### Calculated band gap, shear modulus, formation energy and transverse speed of sound of crystals of space group Fm-3m

The following values of band gap, shear modulus, formation energy and transverse speed of sound were computed for 7 crystals of space group Fm-3m. All calculations were performed with LDA in VASP. Band gaps obtained with LDA tend to fall below the measured values.

\begin{tabular}{lrrrr}
\hline
crystal & band gap (eV) & shear modulus (GPa) & formation energy (eV/atom) & transverse speed of sound (km/s) \\
\hline
Tl2TeCl6 & 2.136 & 10 & -0.9455 & 1.4 \\
KW3 & 0.000 & 56 & 1.6763 & 2.0 \\
Ba6GeSnO2 & 0.000 & 28 & -1.5721 & 2.2 \\
LiHf2BiO6 & 1.011 & 87 & -2.8327 & 3.2 \\
SrHf2PbO6 & 3.123 & 103 & -3.3350 & 3.3 \\
SrTi2PbO6 & 1.862 & 114 & -3.1382 & 4.1 \\
BaSrZr2O6 & 3.198 & 103 & -3.6729 & 4.2 \\
\hline
\end{tabular}

The highest transverse speed of sound in the table is found for BaSrZr2O6, at 4.2 km/s, and the lowest transverse speed of sound for Tl2TeCl6, at 1.4 km/s. Crystals with a higher formation energy are generally found to have a lower transverse speed of sound, although the trend is not followed in every case. The trend does not hold for KW3 and Tl2TeCl6: although KW3 has the higher formation energy of the two (1.6763 eV/atom against −0.9455 eV/atom), its transverse speed of sound of 2.0 km/s is higher than the 1.4 km/s of Tl2TeCl6. The table may be divided into the 3 crystals that contain strontium and the others. The mean transverse speed of sound is 3.9 km/s in the first group and 2.2 km/s in the second.